## Lattice parameter a, Young's modulus and minimum direct gap in crystals of space group Fm-3m that contain fluorine

Below are lattice parameter a, Young's modulus and minimum direct gap for 6 crystals of space group Fm-3m that contain fluorine. The values come from PBE calculations run in GPAW. Unlike the other columns, the mean atomic mass needs no calculation. The formula fixes it.

```
crystal     a (Å)  mean atomic mass (u)  Young's modulus (GPa)  minimum direct gap (eV)
ZrZnF6     8.1313                 33.82                   80.0                      6.4
Cs2NaGaF6  8.8566                 47.25                   41.4                      5.7
Rb2NaYF6   8.9877                 39.68                   47.7                      6.5
Cs2GaAgF6  8.9884                 55.74                   27.4                      2.6
Cs2KGaF6   9.1674                 48.86                   43.0                      5.9
Cs2RbGaF6  9.3497                 53.50                   35.4                      5.8
```

ZrZnF6 has the highest Young's modulus in the table, 80.0 GPa. Cs2GaAgF6 has the lowest, 27.4 GPa. As a rule, where the Young's modulus is higher, the mean atomic mass is lower. Against the trend, Cs2KGaF6 has a higher Young's modulus than Cs2NaGaF6, 43.0 GPa against 41.4 GPa, and a mean atomic mass that is higher, 48.86 u against 47.25 u.